For 8 crystals of three elements, the table lists the linear thermal expansion coefficient at 300 K and volume per atom as computed with PET-OMAD-S. I ran all calculations in UPET.

| crystal | structure | linear thermal expansion at 300 K (×10⁻⁶/K) | volume per atom (Å³) |
|---|---|---|---|
| Mg2FeH6 | Fm-3m | 27 | 7.1 |
| HfNbC2 | P4/mmm | 6 | 11.6 |
| MgGeN2 | I-42d | 4 | 11.8 |
| Li2AgAu | Heusler | 29 | 14.6 |
| CdSO4 | I-4 | -10 | 17.8 |
| PdAsSe | P2_13 | 9 | 18.8 |
| Zn4SeS3 | P-43m | 7 | 20.0 |
| CsBiSe2 | R-3m | 24 | 33.0 |

In these data, knowing the volume per atom of a crystal says little about its linear thermal expansion coefficient at 300 K. In terms of volume per atom, CsBiSe2 (33.0 Å³) and Mg2FeH6 (7.1 Å³) mark the two ends of the set.